Electron affinity and minimum direct gap for films that contain arsenic

The table lists electron affinity and minimum direct gap for 9 films that contain arsenic, calculated with PBEsol+D3(BJ) in VASP. Structural relaxation used a different method, PBEsol.

| crystal | crystal structure | film | electron affinity (eV) | minimum direct gap (eV) |
|---|---|---|---|---|
| Al3InSb3As(11-20) | R3m | 17.3 Å | 4.267 | 0.445 |
| CdAs(010) | Pbca | 11.7 Å | 4.199 | 0.527 |
| Al2Ga2In2Sb3As3(10-10) | – | 7 Å, Sb at the surface | 3.915 | 0.148 |
| Cd2AsBr(11-20) | P3m1 | 6.7 Å | 4.191 | 1.114 |
| AlGa3In2As6(10-10) | P31m | 6.1 Å | 4.438 | 1.206 |
| GaAlAs2(010) | Pmc2_1 | 6.9 Å | 3.872 | 1.346 |
| GaAs(110) | zinc blende | 8.0 Å | 4.049 | 1.220 |
| AlGaInAs3(10-10) | – | 7 Å, As at the surface | 4.047 | 0.878 |
| InBAsP(11-20) | P3m1 | 3.7 Å | 4.369 | 1.067 |

The largest minimum direct gap belongs to GaAlAs2(010) (1.346 eV), the smallest to Al2Ga2In2Sb3As3(10-10) (0.148 eV). Sorting by electron affinity leaves the minimum direct gap without a clear pattern. With almost equal electron affinities, 4.199 eV and 4.191 eV, CdAs(010) and Cd2AsBr(11-20) still differ clearly in minimum direct gap: 0.527 eV against 1.114 eV.